Using PBEsol in VASP 6.6.1, the formation energy and band gap were calculated for 6 crystals that contain titanium, and the results are tabulated below.

```
crystal             formation energy (eV/atom)  band gap (eV)
ThTi2O6 (C2/m)                         -3.4417          2.960
TiAl2B6 (R-3m)                         -0.3567          0.000
Ti2Nb2Si3Ge (Pmm2)                     -0.4787          0.000
Zr2TiO6 (C222)                         -3.1413          4.158
TiNi3PtSi (P3m1)                       -0.5017          0.000
Ba2Ti3PbO9 (Cmm2)                      -2.9498          1.831
```

- The band gap and the formation energy broadly run in opposite directions: crystals with a larger band gap generally have a lower formation energy.
- Zr2TiO6 and ThTi2O6 run against this: Zr2TiO6 has the larger band gap (4.158 eV against 2.960 eV), yet its formation energy is higher, -3.1413 eV/atom against -3.4417 eV/atom.
- The 3 crystals that contain oxygen have a mean band gap of 2.983 eV, against 0.000 eV for the others.

As a rule, band gaps from PBEsol come out smaller than measured.